The table lists the work function and surface energy of 19 films that contain tellurium, calculated with PBEsol in GPAW 26.7.0.

```
crystal,crystal structure,film,work function (eV),surface energy (J/m²)
ReTe2(110),Pa-3,6.9 Å,4.54,1.1
PtTeSe(11-20),P3m1,7.8 Å,5.05,1.0
Rh3Te2(100),Cmcm,7.4 Å,4.58,0.9
PtTe(10-11),R-3m,10.1 Å,4.83,0.9
CuTe(110),rock salt,5.7 Å,4.72,0.7
ScTe(10-10),NiAs type,7.0 Å,3.82,0.7
ReTeS(001),F-43m,10.0 Å,4.67,0.7
Ag6TeO6(11-20),R-3,5.1 Å,5.04,0.5
Ag2Te(001),P2_1/c,15.2 Å,4.20,0.5
AgIrTe4(010),P2_1/c,13.2 Å,4.61,0.5
Pb3Te2S(100),I4/mmm,6.7 Å,4.37,0.4
AgInTe2(11-20),R-3m,8.4 Å,4.79,0.4
ZnNiAs2Te2(100),Pmn2_1,6.5 Å,4.51,0.4
RbMnTe2(100),I-4m2,6.5 Å,3.80,0.4
ZnCuTe2(11-20),P3m1,4.1 Å,5.28,0.4
VSbTe4(100),Pmn2_1,7.2 Å,4.68,0.3
MnCdTe2(11-20),P-3m1,8.3 Å,4.94,0.2
GeBiTe2(110),P2/m,9.2 Å,4.15,0.2
AuBiTe4(100),P2/m,17.6 Å,5.09,0.2
```

The surface energy varies without a clear pattern when the crystals are ordered by work function. PtTeSe(11-20) and Ag6TeO6(11-20) are almost equal in work function, 5.05 eV and 5.04 eV, while the surface energy is 1.0 J/m² for PtTeSe(11-20) and 0.5 J/m² for Ag6TeO6(11-20).